## Results for crystals of space group Cmmm that contain germanium: density, volume per atom and band gap

For 7 crystals of space group Cmmm that contain germanium, the table reports the density, volume per atom and band gap as calculated with rev-vdW-DF2 in CP2K 2026.2.

| crystal | density (g/cm³) | volume per atom (Å³) | band gap (eV) |
|---|---|---|---|
| ZrTi2Si2Ge | 5.3 | 16.41 | 0.0 |
| Li7Ge2 | 2.3 | 15.75 | 0.0 |
| GeSn3O8 | 6.4 | 11.96 | 0.4 |
| Hf3GeO8 | 8.7 | 11.71 | 2.4 |
| Ti3GeO8 | 4.6 | 10.35 | 1.4 |
| SiGeO4 | 5.2 | 8.79 | 2.8 |
| Si3GeO8 | 4.7 | 8.41 | 3.5 |

In most pairs of crystals, the one with the larger band gap has the smaller volume per atom. One exception involves Hf3GeO8 and Ti3GeO8. The band gap of Hf3GeO8 (2.4 eV) exceeds that of Ti3GeO8 (1.4 eV), while its volume per atom (11.71 Å³) is larger than that of Ti3GeO8 (10.35 Å³).